**Calculated bulk modulus and Young's modulus of crystals that contain gallium**

We calculated the bulk modulus and Young's modulus of 10 crystals that contain gallium with SevenNet-l3i5 in SevenNet 0.13.0. The table collects the results.

| crystal | structure | bulk modulus (GPa) | Young's modulus (GPa) |
|---|---|---|---|
| AlGa2Sb3 | P3m1 | 31.33 | 43.03 |
| YSc6GaN8 | Pm | 186.82 | 286.22 |
| BaAl2Ga2 | C2/m | 47.81 | 40.98 |
| ScAlGa2N4 | Cm | 207.14 | 243.91 |
| AlGa4InSb6 | P3m1 | 33.25 | 42.05 |
| Al3Ga2N5 | R3m | 184.64 | 259.78 |
| Al5Ga3Au4 | P-43m | 87.05 | 34.91 |
| YGaO3 | R3c | 130.17 | 159.33 |
| AlGa2P3 | Imm2 | 78.36 | 102.88 |
| GaInP2N4O2 | P1 | 105.89 | 132.07 |

In general, the Young's modulus is higher for crystals whose bulk modulus is higher. Al5Ga3Au4 runs against this tendency: its bulk modulus is higher than that of AlGa2Sb3 (87.05 GPa vs. 31.33 GPa), but its Young's modulus is lower (34.91 GPa vs. 43.03 GPa). The mean bulk modulus is 171.12 GPa for the 4 crystals that contain nitrogen and 68.00 GPa for the others. Of all entries, ScAlGa2N4 has the highest bulk modulus and AlGa2Sb3 the lowest bulk modulus, with 207.14 GPa and 31.33 GPa.